# Computed formation energy and density of crystals of four elements

We calculated formation energy and density for 10 crystals of four elements with PBE+D3(BJ) in CP2K 2026.2, and the results are collected in the table below.

| crystal | structure | formation energy (eV/atom) | density (g/cm³) |
|---|---|---|---|
| Ca6SeSO4 | P-3m1 | −2.6416 | 3.40 |
| Cs2LiAgCl4 | P4mm | −1.7103 | 3.58 |
| K2ZnCdO3 | P2_1 | −1.3180 | 4.30 |
| Al2Ga2BiSb3 | Pmm2 | −0.0526 | 5.34 |
| GaIn3Te2Se2 | Cm | −0.4303 | 5.46 |
| CuBiH4O4 | P2/m | −0.7847 | 5.51 |
| Ag2SnPbSe4 | I-4 | −0.1833 | 5.82 |
| Cu6TeSe3S2 | P3m1 | −0.0741 | 5.83 |
| Ga2In4As3N3 | Cm | 0.0442 | 6.03 |
| InSbTe2Se | R3m | −0.2501 | 6.49 |

The formation energy is highest for Ga2In4As3N3, at 0.0442 eV/atom, and lowest for Ca6SeSO4, at −2.6416 eV/atom. Sorting by formation energy mostly sorts by density as well: crystals with a higher formation energy generally show a higher density. Al2Ga2BiSb3 goes against this: its formation energy is higher than that of InSbTe2Se (−0.0526 eV/atom against −0.2501 eV/atom), yet its density is lower (5.34 g/cm³ against 6.49 g/cm³). Crystals that contain oxygen (3 of them) average −1.5814 eV/atom in formation energy, compared with −0.3795 eV/atom for the remainder.